### Crystals of space group Fm-3m that contain chlorine compared by band gap and maximum atomic spin moment

Using r2SCAN in VASP, we computed the band gap and maximum atomic spin moment of 6 crystals of space group Fm-3m that contain chlorine. The table summarizes what came out. The structures used here were first relaxed with PBEsol. The tabulated values were then calculated on those fixed structures. The mean atomic mass follows from the formula, so it does not depend on the method used.

| crystal | band gap (eV) | mean atomic mass (u) | max. spin moment of an atom (μB) |
|---|---|---|---|
| ZrVCl6 | 1.1 | 44.4 | 2.54 |
| Cs2ReCl6 | 1.8 | 73.9 | 2.46 |
| K2ReCl6 | 1.6 | 53.0 | 2.47 |
| Na2ReCl6 | 1.5 | 49.4 | 2.47 |
| Rb2DyCuCl6 | 0.0 | 61.0 | 4.67 |
| Li6CoCl8 | 0.0 | 25.6 | 2.59 |

In most rows, a larger band gap is paired with a smaller maximum atomic spin moment. Treat this as a tendency, not a rule. The maximum atomic spin moment spans a range from 2.46 μB for Cs2ReCl6 up to 4.67 μB for Rb2DyCuCl6. Splitting the table by whether the crystals contain rhenium gives a mean maximum atomic spin moment of 2.47 μB for those 3 crystals and 3.27 μB for the rest.